Results for crystals that contain tantalum: minimum optical phonon frequency and elastic constant C33

For 8 crystals that contain tantalum, the table gives the minimum optical phonon frequency and elastic constant C33 as we calculate them with SevenNet-0, using SevenNet 0.13.0. The formula alone gives the mean atomic mass, so this column is not a calculated result.

| crystal | mean atomic mass (u) | min. optical phonon at Γ (cm⁻¹) | C33 (GPa) |
|---|---|---|---|
| TaFe8W3 (P3m1) | 98.27 | 79.48 | 376 |
| TaAlCoIr (P4mm) | 114.77 | 77.10 | 342 |
| Ti2TaCo8W (R3m) | 77.67 | 47.88 | 316 |
| TaCo6Mo (P4/mmm) | 78.81 | 89.66 | 286 |
| LiTaO3 (R-3c) | 47.18 | −169.90 | 233 |
| Ti2Ta2NbNi5 (P4/mmm) | 84.40 | 40.57 | 213 |
| Ti2TaSi2 (P4/mbm) | 66.57 | 66.58 | 199 |
| LiTaNbAgO6 (R3) | 48.47 | 67.66 | 180 |

TaFe8W3 has the highest elastic constant C33 in the table, 376 GPa, and LiTaNbAgO6 has the lowest elastic constant C33, 180 GPa. As a tendency, the table pairs a higher mean atomic mass with a higher elastic constant C33. Ti2Ta2NbNi5 and Ti2TaCo8W go against this tendency. The mean atomic mass of Ti2Ta2NbNi5 is higher (84.40 u against 77.67 u), yet its elastic constant C33 is lower (213 GPa against 316 GPa). The 3 crystals that contain cobalt have a mean elastic constant C33 of 315 GPa, the others one of 240 GPa.

A minus sign in front of a phonon frequency in the table denotes an imaginary frequency, and an imaginary frequency means that the structure is not stable in this form.